For 9 point defects in crystals that contain oxygen, the defect formation energy, outward shift of the neighbours and maximum shift of a host atom were calculated with SevenNet-0. The calculations were run in SevenNet, and the results are collected in the table below.

```
crystal    crystal structure                                      defect  defect formation energy (eV)  mean outward shift of neighbours (Å)  max. shift of a host atom (Å)
LaAlO3                I4/mcm   O vacancy (site 2 of 2), cell of 39 atoms                           7.1                                 0.070                            0.1
Si2N2O                Cmc2_1                 O vacancy, cell of 29 atoms                           6.7                                −0.271                            0.3
Na3InP2O8               C2/m   O vacancy (site 1 of 3), cell of 41 atoms                           4.6                                −0.229                            0.2
Zr3HfO8                P-4m2                Hf vacancy, cell of 47 atoms                          16.0                                 0.426                            0.4
LaBeSbO               P4/nmm                La vacancy, cell of 31 atoms                           6.2                                 0.283                            0.3
SiGeO4                  P2_1   O vacancy (site 1 of 4), cell of 23 atoms                           5.2                                −0.339                            0.7
GaIn3O6                   R3  In vacancy (site 2 of 3), cell of 39 atoms                           7.8                                 0.163                            0.3
SiGeN2O                 P2_1                 O vacancy, cell of 29 atoms                           5.0                                −0.224                            0.4
Au2O                   Pn-3m                 O vacancy, cell of 23 atoms                           0.5                                −0.336                            0.3
```

In general, the defect formation energy rises with the outward shift of the neighbours, though not in every case. The tendency does not hold for the O vacancy in Na3InP2O8 and the O vacancy in SiGeO4: the O vacancy in Na3InP2O8 has the larger outward shift of the neighbours, −0.229 Å against −0.339 Å, but a lower defect formation energy, 4.6 eV against 5.2 eV. The outward shift of the neighbours ranges from −0.339 Å for the O vacancy in SiGeO4 to 0.426 Å for the Hf vacancy in Zr3HfO8.

The defect energies are for neutral defects. They refer to atoms exchanged with the pure elements.